### Density of states near the Fermi level and maximum shift of a host atom of point defects in crystals that contain tungsten

The table below lists the density of states near the Fermi level and maximum shift of a host atom of 12 point defects in crystals that contain tungsten, as calculated with PBE in VASP 6.6.1.

| crystal | crystal structure | defect | DOS within 0.4 eV of the Fermi level (states/eV per atom) | max. shift of a host atom (Å) |
|---|---|---|---|---|
| HfWO5 | Pm | O vacancy (site 3 of 5), cell of 27 atoms | 0.17 | 1.400 |
| NbWMoSi6 | Fmm2 | O interstitial, cell of 28 atoms | 0.26 | 0.381 |
| W3Si5Ge | Fmm2 | W vacancy (next to 3 Ge and 7 Si), cell of 26 atoms | 0.18 | 0.208 |
| HfWO4 | P4/mmm | Cu interstitial, cell of 25 atoms | 0.54 | 0.162 |
| WMoN2 | Cmce | Mo vacancy, cell of 31 atoms | 0.40 | 0.122 |
| WMo3N4 | P-3m1 | N vacancy (next to 6 Mo), cell of 31 atoms | 0.41 | 0.074 |
| WP | WC type | W vacancy, cell of 35 atoms | 0.40 | 0.065 |
| WB2 | P6_3/mmc | B vacancy (site 2 of 3), cell of 47 atoms | 0.29 | 0.053 |
| Al10WMo | P312 | W-on-Al antisite (site 2 of 5), cell of 36 atoms | 0.29 | 0.047 |
| TiWC2 | R-3m | W-on-Ti antisite, cell of 28 atoms | 0.36 | 0.035 |
| TiWN | P31m | W-on-Ti antisite, cell of 27 atoms | 0.49 | 0.033 |
| ReWO6 | P4/mmm | W-on-Re antisite, cell of 32 atoms | 0.14 | 0.023 |

Comparing the maximum shift of a host atom with the density of states near the Fermi level across the table reveals no evident trend.